Calculated maximum shift of a host atom, density of states near the Fermi level, defect formation energy and outward shift of the neighbours for aluminium vacancies

For 16 aluminium vacancies, maximum shift of a host atom, density of states near the Fermi level, defect formation energy and outward shift of the neighbours were calculated with PBEsol in VASP 6.6.1. The table sums up what came out.

| crystal | crystal structure | defect | max. shift of a host atom (Å) | DOS within 0.4 eV of the Fermi level (states/eV per atom) | defect formation energy (eV) | mean outward shift of neighbours (Å) |
|---|---|---|---|---|---|---|
| Al8CdCu3 | Cmmm | Al vacancy (next to 6 Al, 1 Cd and 3 Cu), cell of 23 atoms | 2.24 | 0.32 | 0.827 | −0.235 |
| YAlPd | P-62m | Al vacancy, cell of 26 atoms | 0.24 | 0.67 | 2.036 | 0.016 |
| Al7GaAs8 | C2/m | Al vacancy (site 4 of 4), cell of 31 atoms | 0.21 | 0.38 | 1.804 | 0.026 |
| YAl8Cu4 | I4/mmm | Al vacancy (10-fold site), cell of 25 atoms | 0.20 | 0.27 | 0.735 | −0.081 |
| Al6Pt6W | Cm | Al vacancy (site 1 of 4), cell of 25 atoms | 0.20 | 0.42 | 1.882 | −0.078 |
| Al7Cu | C2/m | Al vacancy (site 2 of 4), cell of 31 atoms | 0.16 | 0.39 | 0.734 | −0.049 |
| Al4Cu | Immm | Al vacancy (next to 11 Al and 1 Cu), cell of 34 atoms | 0.12 | 0.39 | 0.568 | −0.060 |
| AlPt | CsCl type | Al vacancy, cell of 31 atoms | 0.11 | 0.35 | −0.486 | 0.085 |
| AlCu | P4/mmm | Al vacancy, cell of 31 atoms | 0.10 | 0.28 | 0.352 | −0.031 |
| Al2Cu | Pmmm | Al vacancy (next to 10 Al and 2 Cu), cell of 35 atoms | 0.10 | 0.33 | 0.553 | −0.052 |
| Ti3TaAl8 | Imm2 | Al vacancy (site 4 of 8), cell of 23 atoms | 0.09 | 0.51 | 2.374 | −0.042 |
| AlRu | CsCl type | Al vacancy, cell of 31 atoms | 0.07 | 0.85 | 4.595 | −0.069 |
| Al6Ga | C2/m | Al vacancy (next to 12 Al), cell of 34 atoms | 0.06 | 0.41 | 0.784 | −0.048 |
| AlMo3 | Pm-3n | Al vacancy, cell of 31 atoms | 0.05 | 0.46 | 2.897 | −0.048 |
| AlCo | CsCl type | Al vacancy, cell of 31 atoms | 0.04 | 0.41 | 3.403 | −0.011 |
| TiAl | P4/mmm | Al vacancy, cell of 31 atoms | 0.01 | 0.93 | 2.850 | 0.003 |

The outward shift of the neighbours is largest for the Al vacancy in AlPt, at 0.085 Å, and smallest for the Al vacancy in Al8CdCu3, at −0.235 Å. We could not find any clear link between maximum shift of a host atom and outward shift of the neighbours in these results. Taking the 6 crystals that contain copper as one group, their mean outward shift of the neighbours is −0.085 Å, while the rest of the table averages −0.017 Å. The defects are neutral, and their energies are for atoms exchanged with the pure elements.